Calculated density of states near the Fermi level and formation energy for crystals that contain nickel

Listed are 8 crystals that contain nickel with their density of states near the Fermi level and formation energy, as calculated with PBEsol in GPAW. The mean atomic mass is not a calculated result but follows from the formula.

<table>
<tr><th>crystal</th><th>mean atomic mass (u)</th><th>DOS within 0.2 eV of the Fermi level (states/eV per atom)</th><th>formation energy (eV/atom)</th></tr>
<tr><td>CoNi2Si3Ge3 (I-4m2)</td><td>53</td><td>0.2</td><td>−0.341</td></tr>
<tr><td>FeNiMo4B4 (C2/m)</td><td>54</td><td>0.5</td><td>−0.537</td></tr>
<tr><td>BaNiAgP2 (I-4m2)</td><td>73</td><td>0.6</td><td>−0.498</td></tr>
<tr><td>Ti2Ta2NbNi5 (P4/mmm)</td><td>84</td><td>1.0</td><td>−0.246</td></tr>
<tr><td>Ni2HgGe (Heusler)</td><td>98</td><td>0.6</td><td>0.028</td></tr>
<tr><td>NiCu4AgBi2 (Pm)</td><td>105</td><td>0.4</td><td>0.124</td></tr>
<tr><td>NiCu2Ir2Ru3 (C222)</td><td>109</td><td>1.2</td><td>0.172</td></tr>
<tr><td>InNi2Bi (Pmn2_1)</td><td>110</td><td>0.6</td><td>−0.050</td></tr>
</table>

The formation energy is highest for NiCu2Ir2Ru3, at 0.172 eV/atom, and lowest for FeNiMo4B4, at −0.537 eV/atom. In most cases, the mean atomic mass increases as the formation energy does. The trend does not hold for NiCu4AgBi2 and InNi2Bi. With 0.124 eV/atom against −0.050 eV/atom, the formation energy of NiCu4AgBi2 is higher, while its mean atomic mass, 105 u against 110 u, is lower.